**Calculated density of states near the Fermi level and work function for films that contain platinum**

The table below lists the density of states near the Fermi level and work function of 12 films that contain platinum. All values were calculated with PBEsol in GPAW.

| crystal | crystal structure | film | DOS within 0.2 eV of the Fermi level (states/eV per atom) | work function (eV) |
|---|---|---|---|---|
| LaMgPt2(111) | – | 9 Å, Pt at the surface | 0.65 | 4.02 |
| CdPtPb(110) | half-Heusler | 9.2 Å | 0.46 | 4.28 |
| LiZn2CdPt4(110) | – | 8 Å, Li at the surface | 0.41 | 4.43 |
| Ga2Pt(110) | antifluorite | 10.5 Å | 0.40 | 4.60 |
| Pt6Te5S(010) | Cm | 5.8 Å | 0.48 | 4.66 |
| NiPtSiGe(010) | Pmc2_1 | 11.8 Å | 0.47 | 4.77 |
| AlPt(110) | – | 9 Å, Al at the surface | 0.39 | 4.78 |
| CoPtSi2(010) | Pmc2_1 | 11.8 Å | 0.31 | 4.78 |
| CoPtSi4(101) | P4/mmm | 12.8 Å | 0.27 | 4.88 |
| NiPt(11-20) | WC type | 9.4 Å | 1.59 | 5.04 |
| Fe3NiPt(001) | – | 13 Å, Pt at the surface | 0.87 | 5.16 |
| Au2Pt4Mo3(001) | – | 12 Å, Au at the surface | 0.75 | 5.33 |

Within this set of crystals, work function and density of states near the Fermi level showed no clear connection. Of all the crystals in the table, Au2Pt4Mo3(001) had the largest work function (5.33 eV), and LaMgPt2(111) had the smallest work function (4.02 eV).